Films with (10-10) faces: surface energy and mean nearest-neighbour distance

The surface energy and mean nearest-neighbour distance given here for 21 films with (10-10) faces are computed values. They come from MACE-MPA-0+D3(BJ) calculations carried out with MACE.

```
crystal,crystal structure,film,surface energy (J/m²),mean nearest-neighbour distance (Å)
InN(10-10),wurtzite,6.1 Å,1.5,2.107
ZnO(10-10),wurtzite,5.7 Å,1.1,1.904
CsICl2(10-10),R-3m,5.4 Å,0.2,2.807
AlIn5N6(10-10),P31m,5.2 Å,1.8,2.033
SiSnC2(10-10),P6_3mc,14.5 Å,1.3,1.941
LaCuO2(10-10),R-3m,6.7 Å,1.4,1.899
ZnTe(10-10),wurtzite,3.7 Å,0.3,2.608
GaSb(10-10),wurtzite,11.4 Å,0.6,2.627
AlN(10-10),wurtzite,8.1 Å,2.5,1.833
InCuO2(10-10),R-3m,3.8 Å,1.2,1.935
CdTe(10-10),wurtzite,16.2 Å,0.3,2.808
CaMgO2(10-10),R-3m,3.7 Å,1.7,2.096
ScAl2Ga3N6(10-10),P31m,9.7 Å,2.2,1.884
In6SbAs2P3(10-10),P31m,19.2 Å,0.6,2.582
GaN(10-10),wurtzite,8.3 Å,1.9,1.880
InP(10-10),wurtzite,7.3 Å,0.7,2.513
YAuO2(10-10),P6_3/mmc,12.2 Å,1.0,2.084
Si3Ge6SnPb2(10-10),P31m,6.2 Å,0.6,2.467
BaNaP(10-10),P-62m,20.4 Å,0.8,3.032
Cs2ScCoBr6(10-10),P-3m1,6.6 Å,0.2,2.846
MgS(10-10),P6_3mc,7.0 Å,0.8,2.388
```

Crystals with a larger mean nearest-neighbour distance tend to have a lower surface energy. The trend is not strict. Compare CaMgO2(10-10) with ZnO(10-10). The mean nearest-neighbour distance is 2.096 Å for CaMgO2(10-10) and 1.904 Å for ZnO(10-10). The surface energy, however, is 1.7 J/m² for CaMgO2(10-10) and 1.1 J/m² for ZnO(10-10), so that of CaMgO2(10-10) is higher. Compare ZnO(10-10) and ScAl2Ga3N6(10-10). Their mean nearest-neighbour distances are 1.904 Å and 1.884 Å, nearly equal. Their surface energies are 1.1 J/m² and 2.2 J/m², clearly different.